We begin with a table of 8 crystals that contain silicon, giving the elastic constant C11, formation energy and elastic constant C12 of each as calculated with PET-OMat-S in the program UPET 0.3.1.

| crystal | structure | C11 (GPa) | formation energy (eV/atom) | C12 (GPa) |
|---|---|---|---|---|
| BaSi2 | P4_332 | 71 | −0.30 | 40.26 |
| Si3Sn5 | R3m | 87 | 0.15 | 26.15 |
| Si2GeSn2Pb | P3m1 | 87 | 0.21 | 27.46 |
| Sc3AlSi | Pm-3m | 171 | −0.13 | 5.30 |
| NiIrSi2 | P4mm | 175 | −0.48 | 232.51 |
| NiRu2Si6 | I4/mmm | 192 | −0.33 | 141.52 |
| CoNiPdPtSi8 | R3m | 198 | −0.35 | 115.76 |
| CoSiGe | half-Heusler | 209 | −0.26 | 115.38 |

Looking down the formation energy column, the values run from −0.48 eV/atom for NiIrSi2 up to 0.21 eV/atom for Si2GeSn2Pb. Crystals with a higher elastic constant C12 tend, on the whole, to have a lower formation energy.

Compare Si2GeSn2Pb with Sc3AlSi. The elastic constant C12 of Si2GeSn2Pb is higher (27.46 GPa against 5.30 GPa), while its formation energy is higher (0.21 eV/atom against −0.13 eV/atom). The 3 crystals that contain nickel have a mean formation energy of −0.39 eV/atom, while the others average −0.07 eV/atom.